The following table collects the minimum direct gap, density and mean nearest-neighbour distance for 6 crystals of three elements. Every entry comes from a calculation with LDA in VASP 6.6.1.

```
crystal,minimum direct gap (eV),density (g/cm³),mean nearest-neighbour distance (Å)
ZnCdF4 (Cmmm),2.77,5.472,2.0305
SrCd2As2 (P-3m1),0.21,6.324,2.7677
Cd3Se2S (P3m1),0.50,5.557,2.5605
TiSi2N4 (I-42d),1.83,3.702,1.7649
SiGeO4 (Pc),4.64,3.151,1.6401
CaSn2O5 (Cmcm),1.83,5.311,2.0483
```

Of all the crystals listed, SrCd2As2 has the largest mean nearest-neighbour distance, 2.7677 Å, while SiGeO4 has the smallest, 1.6401 Å. There is a clear tendency here: where the mean nearest-neighbour distance is larger, the density is usually higher too. An exception appears with CaSn2O5 and ZnCdF4. Although CaSn2O5 has the larger mean nearest-neighbour distance (2.0483 Å against 2.0305 Å), its density of 5.311 g/cm³ is lower than the 5.472 g/cm³ of ZnCdF4.